Table of density of states near the Fermi level and lattice parameter a for crystals of space group Pm-3m that contain oxygen

This table collects calculated density of states near the Fermi level and lattice parameter a for 10 crystals of space group Pm-3m that contain oxygen. The method throughout is r2SCAN+rVV10, and the program is the unnamed code.

```
crystal  DOS within 0.2 eV of the Fermi level (states/eV per atom)  a (Å)
VO                                                           0.549   3.88
WO                                                           0.774   4.11
TaO                                                          0.261   4.20
NbO                                                          0.331   4.21
Sc3CuO                                                       0.958   4.31
Sc3ZnO                                                       0.417   4.33
Sc3AlO                                                       0.646   4.36
MgSc3O                                                       0.514   4.47
SbO                                                          0.212   4.62
Yb3SnO                                                       0.603   4.73
```

In this table the lattice parameter a and the density of states near the Fermi level show no clear relation to each other. Of the crystals listed, Yb3SnO has the largest lattice parameter a, at 4.73 Å, and VO has the smallest lattice parameter a, at 3.88 Å.